The table lists lattice parameter c, lattice parameter b and minimum direct gap for 6 crystals of space group C222, calculated with PBE+U in VASP.

| crystal | c (Å) | b (Å) | minimum direct gap (eV) |
|---|---|---|---|
| GePb2O6 | 6.79 | 10.27 | 0.6 |
| Zr2GeO6 | 6.60 | 10.23 | 4.5 |
| Hf2GeO6 | 6.55 | 10.18 | 4.4 |
| Ti2GeO6 | 6.31 | 9.90 | 3.8 |
| Si2GeO6 | 5.72 | 9.14 | 4.3 |
| GeC2O6 | 5.21 | 8.34 | 3.7 |

Minimum direct gap and lattice parameter b are not clearly related in these data. Minimum direct gap shows no steady trend down the group: Ti2GeO6 3.8 eV, Zr2GeO6 4.5 eV, Hf2GeO6 4.4 eV.